Calculations with PBE in GPAW 26.7.0 supply the minimum direct gap and effective hole mass of the 8 crystals of space group R3m gathered in the following table. The mean atomic mass in the table is not a result of the calculations but follows from the formula.

\begin{tabular}{lrrr}
\hline
crystal & minimum direct gap (eV) & mean atomic mass (u) & hole mass (mₑ) \\
\hline
SiSnC2 & 2.123 & 42.7 & 0.39 \\
Zn3SiO5 & 1.341 & 33.8 & 2.10 \\
Al3In2As5 & 0.539 & 68.5 & 0.12 \\
ZnPbS2 & 1.655 & 84.2 & 0.65 \\
ScBiO3 & 3.429 & 60.4 & 1.68 \\
Si2GeSnO8 & 3.019 & 31.3 & 2.46 \\
ScAuSeS & 1.157 & 88.2 & 0.25 \\
NaScTeS & 1.222 & 56.9 & 0.34 \\
\hline
\end{tabular}

Broadly, the minimum direct gap and the effective hole mass move in the same direction: the larger the one, the larger the other, with some exceptions. An exception appears with SiSnC2 and Zn3SiO5. Although SiSnC2 has the larger minimum direct gap (2.123 eV against 1.341 eV), its effective hole mass of 0.39 mₑ is smaller than the 2.10 mₑ of Zn3SiO5. With 3.429 eV, ScBiO3 has the largest minimum direct gap in the table, and Al3In2As5 has the smallest, at 0.539 eV.